Band gaps computed for crystals that contain tellurium

Below are the band gaps of 6 crystals that contain tellurium. The calculations used PBEsol+SOC as implemented in VASP 6.6.1. The geometries used here come from earlier relaxations with HSE06. Unlike the other columns, the mean atomic mass is fixed by the formula alone.

```
crystal        structure  band gap (eV)  mean atomic mass (u)
SrMnTeO6            P312            1.2                  40.7
CoAg2SiTe4           I-4            0.0                 101.6
ZnAg2SiTe4           I-4            0.4                 102.5
MnCuAgSiTe4          I-4            0.0                  95.6
CdTe         zinc blende            0.3                 120.0
CuAgHgSiTe4          I-4            0.0                 113.8
```

In this table the mean atomic mass and the band gap show no clear relation.